Values of effective hole mass, density and band gap for 16 crystals of space group Amm2 follow. They were calculated with PBE+D3(BJ) in VASP.

| crystal | hole mass (mₑ) | density (g/cm³) | band gap (eV) |
|---|---|---|---|
| Sb2Br5Cl | 1.37 | 4.118 | 2.827 |
| ZrHfSi2O8 | 1.41 | 5.655 | 2.742 |
| NaGa2AgBr8 | 3.12 | 3.779 | 2.717 |
| Al2GaBN4 | 1.98 | 2.988 | 1.830 |
| SnPN3 | 0.89 | 4.612 | 1.425 |
| MgCd3Se2S2 | 0.31 | 4.644 | 1.188 |
| Ir2Br5Cl | 2.84 | 6.205 | 1.163 |
| MgGeO2 | 0.50 | 4.624 | 0.979 |
| Al2B4PN5 | 1.14 | 2.171 | 0.975 |
| GePN3 | 0.85 | 4.077 | 0.764 |
| ZnSn3O4 | 0.78 | 5.784 | 0.749 |
| MgPbO2 | 0.73 | 7.683 | 0.715 |
| Al4SbAs2P | 0.24 | 3.610 | 0.687 |
| Ga2B4P3N3 | 0.64 | 3.116 | 0.680 |
| MgSnO2 | 0.62 | 5.349 | 0.571 |
| Al2B4P3N3 | 0.55 | 2.408 | 0.434 |

At 3.12 mₑ, the effective hole mass of NaGa2AgBr8 is the largest effective hole mass in the table. At 0.24 mₑ, that of Al4SbAs2P is the smallest effective hole mass. A larger effective hole mass tends to go with a larger band gap, with some exceptions.

The trend does not hold for ZnSn3O4 and MgCd3Se2S2. ZnSn3O4 has the larger effective hole mass, 0.78 mₑ against 0.31 mₑ, but its band gap is smaller, 0.749 eV against 1.188 eV. Another exception: MgPbO2 exceeds MgGeO2 in effective hole mass (0.73 mₑ against 0.50 mₑ), while its band gap of 0.715 eV is smaller than the 0.979 eV of MgGeO2. The series MgGeO2 0.50 mₑ, MgSnO2 0.62 mₑ, MgPbO2 0.73 mₑ changes one element down a group, and the effective hole mass grows with each step. For the 3 crystals that contain bromine, the effective hole mass averages 2.44 mₑ. The remaining crystals average 0.82 mₑ.